**Films with (100) faces and their electron affinity, minimum direct gap and ionisation energy**

Table entries give the electron affinity, minimum direct gap and ionisation energy for 11 films with (100) faces. These values come from PBE+D3 calculations carried out in CP2K 2026.2. The crystal structures had been relaxed with PBEsol before these calculations.

| crystal | crystal structure | film | electron affinity (eV) | minimum direct gap (eV) | ionisation energy (eV) |
|---|---|---|---|---|---|
| BaPbO3(100) | I4/mcm | 9.0 Å | 5.68 | 0.31 | 5.966 |
| KCu3S2(100) | C2/m | 13.2 Å | 3.10 | 0.41 | 3.349 |
| Al5As2P3(100) | Imm2 | 5.9 Å | 5.29 | 0.50 | 5.574 |
| GaIn2As3(100) | Imm2 | 6.3 Å | 4.53 | 0.82 | 4.881 |
| Ga3In2As5(100) | C2 | 18.5 Å | 3.72 | 0.88 | 4.599 |
| AlIn2Sb3(100) | I-4m2 | 4.5 Å | 3.76 | 1.05 | 4.815 |
| AlGaInAs3(100) | Imm2 | 8.2 Å | 4.01 | 1.16 | 4.981 |
| HgTe(100) | zinc blende | 4.6 Å | 3.28 | 1.69 | 4.969 |
| GeO2(100) | rutile | 11.1 Å | 6.35 | 1.99 | 8.345 |
| MgSiN2(100) | Pna2_1 | 10.6 Å | 2.65 | 2.33 | 4.857 |
| KHS(100) | P2_1/m | 8.4 Å | 1.40 | 2.99 | 4.381 |

The electron affinity ranges from 1.40 eV for KHS(100) to 6.35 eV for GeO2(100). The table shows a tendency for the electron affinity to grow as the ionisation energy grows. HgTe(100) and AlIn2Sb3(100) run against this tendency. HgTe(100) has the higher ionisation energy (4.969 eV against 4.815 eV), yet its electron affinity is smaller (3.28 eV against 3.76 eV).